### Calculated maximum atomic spin moment and density of states near the Fermi level of crystals that contain platinum

All the values in the table below come from calculations, not measurements: LAK in VASP was used to work out the maximum atomic spin moment and density of states near the Fermi level of 8 crystals that contain platinum. Note for beginners: the structures were not relaxed with the same method. That step was done beforehand with PBEsol.

```
crystal            max. spin moment of an atom (μB)  DOS within 0.2 eV of the Fermi level (states/eV per atom)
FeNi2Pt (P2/m)                                  3.2                                                       0.60
Mn2FePt3 (Pmmm)                                 4.0                                                       0.40
FeNi2Pt (Pmma)                                  3.4                                                       0.48
Co3Ni2Pt3 (Pmm2)                                2.2                                                       0.82
MnNi3Pt2 (P4/mmm)                               3.7                                                       0.60
MnFeNi3Pt3 (Pmm2)                               3.9                                                       0.35
FeNi6Pt (P4/mmm)                                3.2                                                       0.86
CoPt (WC type)                                  2.1                                                       0.80
```

The maximum atomic spin moment and the density of states near the Fermi level tend to move in opposite directions in this table, although not without exception. Not every pair follows this. The density of states near the Fermi level of FeNi6Pt (0.86 states/eV per atom) is higher than that of CoPt (0.80 states/eV per atom), even though FeNi6Pt has a larger maximum atomic spin moment, 3.2 μB against 2.1 μB. The maximum atomic spin moment ranges from 2.1 μB for CoPt up to 4.0 μB for Mn2FePt3. Splitting the table in two is useful here: the 3 crystals that contain manganese average 3.9 μB in maximum atomic spin moment, and the others average 2.8 μB.